Calculated ionisation energy, effective electron mass and minimum direct gap for sheets that contain iodine

Recorded below are the ionisation energy, effective electron mass and minimum direct gap of 11 sheets that contain iodine. Every value was calculated with r2SCAN+D3(BJ) using VASP.

| crystal | form | ionisation energy (eV) | electron mass (mₑ) | minimum direct gap (eV) |
|---|---|---|---|---|
| Cd2I3Cl | 2 layers | 6.628 | 0.438 | 2.540 |
| SbI3 | 2 layers | 6.242 | 0.409 | 2.408 |
| BiI3 | single layer | 6.763 | 0.436 | 3.062 |
| MgZnI4 | 2 layers | 6.532 | 0.385 | 2.721 |
| PbI2 | 3 layers | 6.523 | 0.268 | 2.795 |
| BiSbS2I2 | 2 layers | 5.884 | 0.340 | 1.950 |
| MgI2 | 3 layers | 6.705 | 0.398 | 4.640 |
| ZrIN | 2 layers | 6.138 | 0.303 | 1.717 |
| HgI2 | 2 layers | 6.295 | 0.308 | 1.838 |
| CuI | 5 layers | 4.792 | 0.241 | 2.164 |
| CdI2 | 4 layers | 6.604 | 0.474 | 2.930 |

BiI3 shows the highest ionisation energy in the table (6.763 eV), CuI the lowest (4.792 eV). The minimum direct gap and the ionisation energy broadly go together: crystals whose minimum direct gap is larger mostly have a higher ionisation energy. The tendency fails for PbI2 relative to Cd2I3Cl: the minimum direct gap is larger for PbI2 (2.795 eV, as against 2.540 eV), whereas the ionisation energy is lower (6.523 eV, as against 6.628 eV).